For 11 crystals of space group I-42d, the minimum optical phonon frequency, lattice parameter a and density were calculated with LDA in SIESTA 5.4.2. The values are given below.

| crystal | min. optical phonon at Γ (cm⁻¹) | a (Å) | density (g/cm³) |
|---|---|---|---|
| AgGaS2 | 27.8 | 5.62 | 4.86 |
| CdGeP2 | 62.1 | 5.67 | 4.71 |
| InCuSe2 | 53.6 | 5.74 | 5.83 |
| TlCuSe2 | 41.1 | 5.83 | 7.05 |
| MgSiAs2 | 70.5 | 5.90 | 3.65 |
| GaAgSe2 | 16.3 | 5.91 | 5.83 |
| MgGeAs2 | 61.8 | 5.95 | 4.18 |
| InCuTe2 | 46.6 | 6.16 | 6.14 |
| GaAuTe2 | 14.1 | 6.19 | 7.43 |
| TlCuTe2 | 34.4 | 6.23 | 7.15 |
| GePbAs2 | 34.6 | 7.05 | 7.13 |

Of all entries, the minimum optical phonon frequency is highest for MgSiAs2, at 70.5 cm⁻¹, and lowest for GaAuTe2, at 14.1 cm⁻¹. Crystals with a higher minimum optical phonon frequency mostly have a lower density. Against the tendency, the density of TlCuSe2 is higher than that of AgGaS2 (7.05 g/cm³ against 4.86 g/cm³), although TlCuSe2 has the higher minimum optical phonon frequency (41.1 cm⁻¹ against 27.8 cm⁻¹). A mean minimum optical phonon frequency of 19.4 cm⁻¹ is found for the 3 crystals that contain gallium, against 50.6 cm⁻¹ for the rest.